The table lists elastic constant C33, mean nearest-neighbour distance and minimum optical phonon frequency for 13 crystals that contain magnesium. All values were calculated with SevenNet-0 in SevenNet.

<table>
<tr><th>crystal</th><th>structure</th><th>C33 (GPa)</th><th>mean nearest-neighbour distance (Å)</th><th>min. optical phonon at Γ (cm⁻¹)</th></tr>
<tr><td>MgCdSn2O6</td><td>R3</td><td>170</td><td>2.0861</td><td>112.1</td></tr>
<tr><td>MgZnSi2O6</td><td>R3</td><td>283</td><td>1.8273</td><td>145.5</td></tr>
<tr><td>MgZn2SnO4</td><td>P-42m</td><td>117</td><td>2.0625</td><td>85.5</td></tr>
<tr><td>MgZrNi2Sb2</td><td>R3m</td><td>136</td><td>2.6337</td><td>80.1</td></tr>
<tr><td>MgSnAs2</td><td>R3m</td><td>62</td><td>2.6212</td><td>54.6</td></tr>
<tr><td>Mg4ZnCdO6</td><td>P-3m1</td><td>281</td><td>2.1543</td><td>68.6</td></tr>
<tr><td>MgZn2CuO4</td><td>P-42m</td><td>151</td><td>1.9923</td><td>91.0</td></tr>
<tr><td>Ba4MgCdSn2</td><td>R-3m</td><td>37</td><td>3.6510</td><td>27.8</td></tr>
<tr><td>MgSb2O6</td><td>P-42_1m</td><td>261</td><td>1.9620</td><td>97.8</td></tr>
<tr><td>Mg2SiSnP4</td><td>I-4</td><td>82</td><td>2.3797</td><td>107.2</td></tr>
<tr><td>MgMn5Se3S3</td><td>P3m1</td><td>82</td><td>2.4830</td><td>29.1</td></tr>
<tr><td>Mg6ZnS7</td><td>R-3m</td><td>132</td><td>2.5997</td><td>48.2</td></tr>
<tr><td>MgAuPt4</td><td>P-6</td><td>243</td><td>2.8183</td><td>55.7</td></tr>
</table>

In most cases, the crystal with the larger mean nearest-neighbour distance has the lower minimum optical phonon frequency. The tendency does not hold for MgZrNi2Sb2 and MgMn5Se3S3. Here MgZrNi2Sb2 has the larger mean nearest-neighbour distance, 2.6337 Å against 2.4830 Å, but a higher minimum optical phonon frequency, 80.1 cm⁻¹ against 29.1 cm⁻¹. Of the crystals listed, 6 contain oxygen. Their mean minimum optical phonon frequency is 100.1 cm⁻¹, against 57.5 cm⁻¹ for the others.